Crystals that contain titanium: calculated density of states near the Fermi level and maximum atomic spin moment

This table holds the density of states near the Fermi level and maximum atomic spin moment that I calculated for 13 crystals that contain titanium. The calculations were done with PBEsol+SOC in VASP 6.6.1. Before these calculations, I had relaxed the crystal structures with r2SCAN.

| crystal | DOS within 0.2 eV of the Fermi level (states/eV per atom) | max. spin moment of an atom (μB) |
|---|---|---|
| TiCrSiC3 (P3m1) | 0.4 | 1.717 |
| HfTiF6 (Fm-3m) | 0.7 | 1.565 |
| HfTiBr6 (Fm-3m) | 0.6 | 1.435 |
| HfTiCl6 (Fm-3m) | 0.6 | 1.411 |
| Ti3Co4 (I4/mmm) | 1.2 | 1.396 |
| TiVO4 (I-4m2) | 0.5 | 0.933 |
| TiCu7 (Fm-3m) | 0.7 | 0.528 |
| Ba2TiRuO6 (P4/mmm) | 0.4 | 0.501 |
| Ti3Al2Ni2Cu3 (Amm2) | 0.9 | 0.390 |
| TiTaCN (P-6m2) | 0.7 | 0.382 |
| Ti3Cu4 (I4/mmm) | 0.5 | 0.300 |
| TiAl5 (R32) | 0.7 | 0.243 |
| KBaTi2O6 (Fm-3m) | 0.5 | 0.019 |

I find the largest maximum atomic spin moment for TiCrSiC3 (1.717 μB) and the smallest for KBaTi2O6 (0.019 μB). The maximum atomic spin moment and the density of states near the Fermi level do not appear to be related in any clear way here. With maximum atomic spin moments of 1.411 μB and 1.396 μB, HfTiCl6 and Ti3Co4 are nearly alike in this respect, but not in density of states near the Fermi level, which is 0.6 states/eV per atom and 1.2 states/eV per atom.